Calculated values (PBE, VASP 6.6.1) of the density, band gap and volume per atom are tabulated for 8 crystals that contain zinc. With PBE, calculated band gaps usually come out smaller than measured values. PBE usually gives volumes slightly larger than measured, and so densities slightly too low.

| crystal | structure | density (g/cm³) | band gap (eV) | volume per atom (Å³) |
|---|---|---|---|---|
| KNbZnWO6 | F-43m | 6.3 | 0.0 | 12.583 |
| Zn3In2Ni3 | Pmm2 | 8.4 | 0.0 | 14.886 |
| Zn2PbBi | Pm | 9.3 | 0.0 | 24.445 |
| ZnAl2Se4 | Aem2 | 4.1 | 1.8 | 24.900 |
| ZnCdSe2 | Pmc2_1 | 5.2 | 0.7 | 26.571 |
| Zn3Te2Se | I-4m2 | 5.3 | 0.9 | 27.477 |
| Zn5Cd2Te6S | R3m | 5.3 | 0.2 | 29.981 |
| Cs6ZnSe4 | P6_3mc | 4.2 | 1.5 | 42.441 |

Averaged over the 4 crystals that contain selenium, the band gap is 1.2 eV. Over the remaining crystals it is 0.1 eV. As a rule, the band gap falls as the density rises in this table. An exception is Zn3Te2Se: its density is higher than that of ZnCdSe2 (5.3 g/cm³ against 5.2 g/cm³), yet its band gap is larger (0.9 eV against 0.7 eV).